The following table contains mean nearest-neighbour distance, formation energy and density for 17 crystals of three elements. The values were calculated with the unnamed code at the PBEsol level. Unlike the other values, the mean atomic mass follows from the chemical formula.

| crystal | mean nearest-neighbour distance (Å) | formation energy (eV/atom) | density (g/cm³) | mean atomic mass (u) |
|---|---|---|---|---|
| HfPbO3 (cubic perovskite) | 2.23 | −2.53 | 10.3 | 86.7 |
| HoRu2Sn2 (I4/mmm) | 2.74 | −0.24 | 9.5 | 120.9 |
| Ta2Nb3As5 (C2/m) | 2.58 | −0.27 | 9.2 | 101.5 |
| InFe3Cu4 (Pmmm) | 2.51 | 0.16 | 9.0 | 67.1 |
| Au4BrCl3 (Imm2) | 2.31 | −0.18 | 7.9 | 121.8 |
| Ga2Ni2N (P4/mmm) | 2.09 | 0.28 | 7.4 | 54.2 |
| TaBiSe4 (Cmmm) | 2.60 | −0.33 | 7.1 | 117.6 |
| Ge4SnPb3 (I-42m) | 2.69 | 0.22 | 6.9 | 128.9 |
| MgZnTe2 (P-31m) | 2.89 | −0.46 | 5.9 | 86.2 |
| AlGa7As8 (P-4m2) | 2.45 | −0.33 | 5.1 | 69.7 |
| CuInS2 (I-42d) | 2.33 | −0.52 | 4.9 | 60.6 |
| MgCdTe2 (Cm) | 2.79 | −0.60 | 4.8 | 98.0 |
| Si5Ge7Sn2 (Imm2) | 2.42 | 0.05 | 4.6 | 63.3 |
| Cu2GeS3 (Cm) | 2.24 | −0.30 | 4.5 | 49.3 |
| ScAlN2 (R-3m) | 2.11 | −1.64 | 4.3 | 25.0 |
| Li2ZnAl (Pmma) | 2.63 | −0.22 | 3.0 | 26.6 |
| MgAlSi (P4/nmm) | 2.63 | −0.04 | 2.5 | 26.5 |

Among the crystals listed, HfPbO3 has the highest density, at 10.3 g/cm³, and MgAlSi the lowest, at 2.5 g/cm³. Where the density is higher, the mean atomic mass is, as a rule, higher too. An exception is formed by HfPbO3 and Ge4SnPb3: the density of HfPbO3 (10.3 g/cm³) is higher than that of Ge4SnPb3 (6.9 g/cm³), yet its mean atomic mass (86.7 u) is lower than that of Ge4SnPb3 (128.9 u). Although the atoms of Ge4SnPb3 are heavier on average than those of HfPbO3, the density of Ge4SnPb3 is lower. More room is taken up per atom in Ge4SnPb3, 30.849 Å³ compared with 13.975 Å³, and density is the mean atomic mass divided by the volume per atom. The tendency is likewise not followed by Ga2Ni2N and MgCdTe2. The higher density is found for Ga2Ni2N (7.4 g/cm³, compared with 4.8 g/cm³ for MgCdTe2), while the mean atomic mass of Ga2Ni2N, 54.2 u, is lower than that of MgCdTe2, 98.0 u. The lower density of MgCdTe2 compared with Ga2Ni2N, despite the heavier atoms of MgCdTe2, results from its larger volume per atom, 33.748 Å³ against 12.167 Å³. Density being the mean atomic mass over the volume per atom, this difference in volume accounts for the result. The mean density amounts to 3.7 g/cm³ among the 4 crystals that contain aluminium and to 7.1 g/cm³ among the rest.